Computed density, band gap and formation energy, crystals that contain thallium

This table collects density, band gap and formation energy for 9 crystals that contain thallium, all obtained from r2SCAN calculations in GPAW 26.7.0.

```
crystal                     density (g/cm³)  band gap (eV)  formation energy (eV/atom)
InTlAs2 (P-4m2)                       6.606          0.000                       -0.18
TlHgBr3 (cubic perovskite)            6.305          0.000                       -0.78
GaTlSe2 (I4/mcm)                      6.746          0.804                       -0.68
GaTlTe2 (I4/mcm)                      6.972          0.823                       -0.46
Li2TlSb (Heusler)                     6.466          0.488                       -0.47
AlTlTe2 (I4/mcm)                      6.338          0.911                       -0.56
Tl3BiCl6 (Fm-3m)                      4.798          1.724                       -1.09
CsTlCl3 (cubic perovskite)            4.427          0.000                       -1.54
CaTl2Sn (P4/mmm)                      8.552          0.000                       -0.32
```

The formation energy and the density tend to rise together. Where the formation energy is higher, the density is mostly higher. InTlAs2 departs from the tendency relative to GaTlTe2: a higher formation energy (-0.18 eV/atom against -0.46 eV/atom) with a lower density (6.606 g/cm³ against 6.972 g/cm³).

The comparison of Li2TlSb with GaTlSe2 gives another exception. The values of formation energy are -0.47 eV/atom for Li2TlSb and -0.68 eV/atom for GaTlSe2, and those of density are 6.466 g/cm³ and 6.746 g/cm³. The formation energy of Li2TlSb is thus higher, while its density is lower. The extremes of formation energy are -0.18 eV/atom for InTlAs2 and -1.54 eV/atom for CsTlCl3.